What follows are the calculated maximum zone-centre phonon frequency without LO shift, shear modulus, elastic constant C13 and elastic constant C33 of 7 crystals that contain arsenic. The method was SCAN, and the program was VASP.

```json
[
  {"crystal": "Al4Sb3As (I-42m)", "max. phonon at Γ, no LO shift (cm⁻¹)": 356, "shear modulus (GPa)": 34.97, "C13 (GPa)": 44.4, "C33 (GPa)": 92.49},
  {"crystal": "Al2SbAs (P-4m2)", "max. phonon at Γ, no LO shift (cm⁻¹)": 369, "shear modulus (GPa)": 37.64, "C13 (GPa)": 47.4, "C33 (GPa)": 100.01},
  {"crystal": "AlAs (wurtzite)", "max. phonon at Γ, no LO shift (cm⁻¹)": 374, "shear modulus (GPa)": 43.98, "C13 (GPa)": 35.3, "C33 (GPa)": 164.63},
  {"crystal": "Al3SbAs2 (P3m1)", "max. phonon at Γ, no LO shift (cm⁻¹)": 382, "shear modulus (GPa)": 39.78, "C13 (GPa)": 34.2, "C33 (GPa)": 138.38},
  {"crystal": "Al2InAsP2 (I-4m2)", "max. phonon at Γ, no LO shift (cm⁻¹)": 432, "shear modulus (GPa)": 33.52, "C13 (GPa)": 60.3, "C33 (GPa)": 114.63},
  {"crystal": "Al2GaAsP2 (I-4m2)", "max. phonon at Γ, no LO shift (cm⁻¹)": 450, "shear modulus (GPa)": 52.43, "C13 (GPa)": 62.5, "C33 (GPa)": 136.15},
  {"crystal": "Al2BAsP2 (I-4m2)", "max. phonon at Γ, no LO shift (cm⁻¹)": 650, "shear modulus (GPa)": 62.23, "C13 (GPa)": 67.3, "C33 (GPa)": 197.79}
]
```

The shear modulus is highest for Al2BAsP2 (62.23 GPa) and lowest for Al2InAsP2 (33.52 GPa). In most cases, the crystals with the higher shear modulus also show the higher elastic constant C33. Al4Sb3As and Al2InAsP2 go against this tendency. Al4Sb3As has the higher shear modulus, 34.97 GPa against 33.52 GPa. Yet its elastic constant C33 is lower, 92.49 GPa against 114.63 GPa. On average, the shear modulus is 37.46 GPa for the 3 crystals that contain antimony. For the rest, it is 48.04 GPa.